We calculated the minimum direct gap and effective electron mass of 18 crystals of four elements with PBE, using CP2K. The results are listed below. All structures had been relaxed beforehand with LDA. The mean atomic mass is not a calculated result. It follows directly from the formula.

```
crystal	minimum direct gap (eV)	electron mass (mₑ)	mean atomic mass (u)
TaNbH2O6 (R32)	2.5	0.5	37.2
ZrTiSn2O6 (P4mm)	1.6	0.9	47.3
MgCdSn2O4 (P4mm)	1.3	0.5	54.8
Sr2ScNbO6 (Amm2)	1.6	0.9	40.9
ZrTiGe2O6 (P4mm)	2.4	0.4	38.0
Zr2TiGeO8 (Pmm2)	2.2	0.6	35.9
Sr3Ti2SnO9 (P-3m1)	2.8	1.1	41.4
ZrTiMn2O6 (R3)	1.4	2.2	34.5
AlIn2AsP2 (Imm2)	1.2	0.1	65.6
LuScAl2O6 (I-42m)	3.1	1.2	37.0
Ba3ZrHf2O9 (P4/mmm)	3.7	0.5	66.9
Sr3HfTi2O9 (P-3m1)	2.5	0.6	45.4
Zn2GeSnO6 (R3)	2.1	0.2	41.8
BaSrZr2O6 (Pmm2)	3.6	0.5	50.3
Sr2HfPbO6 (I4/m)	2.8	0.4	65.7
Sr2HfPbO6 (Amm2)	1.8	0.3	65.7
Na2TaNbO6 (P4/mmm)	2.1	0.4	41.6
BaSrHf2O6 (P4/mmm)	4.1	0.4	67.8
```

BaSrHf2O6 has the largest minimum direct gap in the table, 4.1 eV, and AlIn2AsP2 has the smallest minimum direct gap, 1.2 eV. In this table the minimum direct gap and the mean atomic mass show no clear relation. Averaged over the 3 crystals that contain barium, the minimum direct gap is 3.8 eV. For the rest it is 2.1 eV.